Crystals of space group C2/m: degree of spin polarisation near the Fermi level, density of states near the Fermi level and maximum atomic spin moment

For 9 crystals of space group C2/m, we worked out the degree of spin polarisation near the Fermi level, density of states near the Fermi level and maximum atomic spin moment. The method was PBEsol, and the program was VASP. The table shows the values.

\begin{tabular}{lrrr}
\hline
crystal & degree of spin polarisation (\%) & DOS within 0.2 eV of the Fermi level (states/eV per atom) & max. spin moment of an atom (μB) \\
\hline
FeNi3 & 72 & 1.18 & 2.61 \\
TaMnGe4 & 11 & 0.40 & 1.44 \\
Co4Pd3 & 70 & 0.94 & 1.81 \\
CaHfMn4Si4 & 12 & 0.52 & 1.85 \\
Mn2Au5 & 15 & 0.35 & 3.91 \\
FeCoPt & 62 & 0.95 & 2.75 \\
Fe4Ni3 & 46 & 1.07 & 2.53 \\
CaZrMn4Si4 & 9 & 0.55 & 1.89 \\
CaTiMn4Si4 & 24 & 0.57 & 1.88 \\
\hline
\end{tabular}

The density of states near the Fermi level and the degree of spin polarisation near the Fermi level tend to rise together. A crystal with a higher density of states near the Fermi level usually has a higher degree of spin polarisation near the Fermi level too. CaZrMn4Si4 does not fit the trend when compared with Mn2Au5. It has the higher density of states near the Fermi level of the two (0.55 states/eV per atom and 0.35 states/eV per atom). However, its degree of spin polarisation near the Fermi level is lower (9 % and 15 %).